The mean nearest-neighbour distance and density given here for 10 crystals that contain hafnium are calculated values, obtained with WC in GPAW. The column of mean atomic mass is taken from the formulae and does not depend on the calculations.

| crystal | mean nearest-neighbour distance (Å) | mean atomic mass (u) | density (g/cm³) |
|---|---|---|---|
| HfOs (CsCl type) | 2.799 | 184.36 | 18.144 |
| HfNbW4C6 (P3m1) | 2.185 | 89.90 | 13.929 |
| HfInAu (half-Heusler) | 2.770 | 163.43 | 12.436 |
| HfNiSn (half-Heusler) | 2.618 | 118.63 | 10.691 |
| Hf4Al2CN (P-3m1) | 2.416 | 99.24 | 10.338 |
| HfPbO3 (P4mm) | 2.139 | 86.74 | 10.152 |
| HfTiNb2Ge8 (C222) | 2.639 | 82.77 | 8.479 |
| HfZnO3 (R-3) | 2.037 | 58.37 | 8.448 |
| Zr2HfTiN2 (Amm2) | 2.167 | 72.80 | 8.234 |
| BaSrHfTiO6 (F-43m) | 2.155 | 54.73 | 6.895 |

- Among the crystals listed, HfOs has the largest mean nearest-neighbour distance, at 2.799 Å, and HfZnO3 the smallest, at 2.037 Å.
- Crystals with a larger mean nearest-neighbour distance tend to have a higher mean atomic mass as well.
- An exception is formed by HfTiNb2Ge8 and HfNbW4C6: HfTiNb2Ge8 has the larger mean nearest-neighbour distance (2.639 Å against 2.185 Å), yet its mean atomic mass is lower (82.77 u against 89.90 u).
- A further exception is formed by Zr2HfTiN2 and HfPbO3: Zr2HfTiN2 has the larger mean nearest-neighbour distance of the two (2.167 Å against 2.139 Å), yet its mean atomic mass is lower than that of HfPbO3 (72.80 u against 86.74 u).

It cannot be concluded from these calculations that all of the crystals can be made. Some exist only on paper.